### Distance to the site's neighbours, maximum gap near the Fermi level and change in volume per atom in a set of point defects in crystals that contain germanium

The table gives calculated distance to the site's neighbours, maximum gap near the Fermi level and change in volume per atom for 10 point defects in crystals that contain germanium. The calculations were done in GPAW 26.7.0 at the PBEsol level.

```
crystal	crystal structure	defect	mean distance to neighbours (Å)	max. gap near the Fermi level (eV)	change in volume (%)
Cd4SiGeO8	P3m1	12.5% F	1.6633	0.63	4.556
GeO2	P3_221	16.7% N	1.8514	1.53	-0.264
Si3Ge3N8	Pm	O-doped, cell of 28 atoms	1.8820	2.34	1.386
Si3Ge7	R3m	B-doped, cell of 30 atoms	2.1354	0.31	-2.876
Na2Ge2Se5	Cmcm	P-doped, cell of 36 atoms	2.2512	0.78	-2.798
Si7Ge	Cm	P-doped, cell of 32 atoms	2.3333	0.45	-0.859
SiGe	zinc blende	12.5% Ga	2.4231	0.27	0.916
SiGe2	I-4m2	5% Sb	2.5907	0.44	1.653
AlCuGeSe4	I-4	Hg-doped, cell of 35 atoms	2.6288	0.88	0.663
ZrPtGe	half-Heusler	Ir-doped, cell of 24 atoms	2.6303	1.24	0.022
```

Of all the crystals in the table, Cd4SiGeO8 with 12.5% F has the largest change in volume per atom (4.556 %) and B-doped Si3Ge7 the smallest (−2.876 %). We looked for a link between the change in volume per atom and the maximum gap near the Fermi level, but in this table there is no clear one.